# Formation energy, volume per atom and minimum direct gap: values for crystals of space group Pm that contain sulfur

The following entries cover 15 crystals of space group Pm that contain sulfur. Their formation energy, volume per atom and minimum direct gap are calculated values, obtained with rev-vdW-DF2 in VASP 6.6.1.

```
crystal     formation energy (eV/atom)  volume per atom (Å³)  minimum direct gap (eV)
HfSeS                            -1.54                  23.4                     0.42
WSeS                             -0.75                  19.3                     1.19
Li2C2SN2O                        -0.75                  15.0                     4.36
Mo4TeSe4S3                       -0.75                  20.0                     1.14
SnPb7Se6S2                       -0.57                  28.5                     0.18
Pb8TeSe5S2                       -0.56                  29.3                     0.25
Pb8Te2Se5S                       -0.51                  30.5                     0.28
WMo3Te5S3                        -0.47                  23.0                     0.97
Mo4Te5SeS2                       -0.47                  22.9                     0.86
PtSnSe2S2                        -0.44                  22.0                     0.70
PtSnSe3S                         -0.41                  22.8                     0.45
Ge4SeS3                          -0.36                  21.5                     1.15
Ge8Te2Se5S                       -0.20                  24.4                     0.64
W4Te7S                           -0.15                  24.6                     0.73
Cu2C2SN2O                        -0.07                  15.7                     2.17
```

The formation energy ranges from -1.54 eV/atom for HfSeS to -0.07 eV/atom for Cu2C2SN2O. Sorting the crystals by formation energy leaves the minimum direct gap without any clear pattern.